**Longitudinal speed of sound, mean nearest-neighbour distance, bulk modulus and formation energy across a set of crystals that contain zirconium**

This section looks at 10 crystals that contain zirconium. For each of them, the longitudinal speed of sound, mean nearest-neighbour distance, bulk modulus and formation energy were calculated with MACE-MPA-0, using MACE.

```
crystal        structure  longitudinal speed of sound (km/s)  mean nearest-neighbour distance (Å)  bulk modulus (GPa)  formation energy (eV/atom)
ZrHfN2O             I4mm                                5.37                                2.047                 128                      -2.206
BaZrAl4Si2Ge2       P2/m                                5.12                                2.590                  68                      -0.210
ZrNiPtSi2          I-4m2                                5.56                                2.453                 178                      -0.871
Zr3GeO8            P-43m                                7.62                                1.985                 230                      -3.107
Zr3Mo2Si3       P6_3/mcm                                6.46                                2.681                 173                      -0.734
Ba3ZrNb2O9        P4/mmm                                6.37                                2.255                 154                      -3.058
ZrNi2Sn         P6_3/mmc                                5.59                                2.613                 162                      -0.555
ZrTiSi3Ge             C2                                6.99                                2.631                 139                      -0.479
ZrTi3Pd4Sn4        P-43m                                4.55                                2.691                 108                      -0.601
ZrHf2Ti2N5          R-3m                                6.87                                2.197                 260                      -1.760
```

As a rough trend, the longitudinal speed of sound is higher for crystals whose bulk modulus is higher. An exception is ZrNiPtSi2: its bulk modulus is higher than that of ZrTiSi3Ge (178 GPa against 139 GPa), yet its longitudinal speed of sound is lower (5.56 km/s against 6.99 km/s). The highest longitudinal speed of sound is found for Zr3GeO8 and the lowest for ZrTi3Pd4Sn4, with values of 7.62 km/s and 4.55 km/s.